# Lattice parameter a and Young's modulus of crystals of space group P-43m that contain phosphorus

The table lists the lattice parameter a and Young's modulus of 8 crystals of space group P-43m that contain phosphorus. The values were calculated with SevenNet-l3i5 in SevenNet.

```
crystal  a (Å)  Young's modulus (GPa)
Ga4P3N   5.255                   84.5
In4P3N   5.692                   71.1
Al4P3N   5.213                   96.6
In4AsP3  6.016                   79.0
B4PN3    3.834                  499.5
Al3BP4   5.216                  126.0
B4P3N    4.334                  296.7
AlB3P4   4.695                  222.1
```

The Young's modulus ranges from 71.1 GPa for In4P3N to 499.5 GPa for B4PN3. The table shows a tendency. The higher the Young's modulus, the smaller the lattice parameter a, in most cases. The tendency does not hold for In4AsP3 and In4P3N. The Young's modulus of In4AsP3 is higher: 79.0 GPa against 71.1 GPa. But its lattice parameter a is larger: 6.016 Å against 5.692 Å.